**Calculated maximum gap near the Fermi level, substitution energy and distance to the site's neighbours of point defects in crystals that contain oxygen**

This table gathers calculated values of maximum gap near the Fermi level, substitution energy and distance to the site's neighbours for 11 point defects in crystals that contain oxygen. The calculations used LDA and were run in VASP.

```
crystal	crystal structure	defect	max. gap near the Fermi level (eV)	substitution energy (eV)	mean distance to neighbours (Å)
MgZnCd2O4	P3m1	Al-doped, cell of 32 atoms	0.21	-4.928	1.79
WMoO6	P4mm	Ta-doped, cell of 32 atoms	0.44	-0.500	1.96
Mg2PtO4	Imma	Ag-doped, cell of 28 atoms	0.84	6.075	2.13
MgZn2CdO4	Pmm2	Ga-doped, −3% biaxial strain in the (100) plane, cell of 32 atoms	0.90	-1.936	1.86
MgZn3O4	P3m1	Y-doped, cell of 32 atoms	1.03	-0.371	2.10
ZrTiPb2O6	P4mm	V-doped, cell of 40 atoms	1.09	2.300	1.95
TaNbO5	Pm	Br-doped, cell of 28 atoms	1.71	4.104	2.57
SrTiO3	cubic perovskite	Hf-doped, cell of 40 atoms	1.86	-0.600	2.00
MgO	P4_2/mnm	Ga-doped, cell of 32 atoms	3.17	3.034	1.89
SiGeO4	P-42_1m	Al-doped, cell of 24 atoms	3.66	-2.231	1.87
CaHf2O5	Cmcm	N-doped, cell of 32 atoms	3.86	5.965	2.24
```

In this set, the substitution energy spans −4.928 eV (Al-doped MgZnCd2O4) to 6.075 eV (Ag-doped Mg2PtO4). Crystals with a larger distance to the site's neighbours tend to have a higher substitution energy as well. Compare Hf-doped SrTiO3 and Ga-doped MgO: the distance to the site's neighbours is larger for Hf-doped SrTiO3 (2.00 Å against 1.89 Å), while the substitution energy of Hf-doped SrTiO3 is lower (−0.600 eV against 3.034 eV). Another counterexample comes from Br-doped TaNbO5 and Ag-doped Mg2PtO4. Although Br-doped TaNbO5 shows the larger distance to the site's neighbours of the two, at 2.57 Å against 2.13 Å, its substitution energy is lower, with 4.104 eV for Br-doped TaNbO5 and 6.075 eV for Ag-doped Mg2PtO4.

The defects carry no charge, and their energies are taken relative to the pure elements as the source and sink of atoms.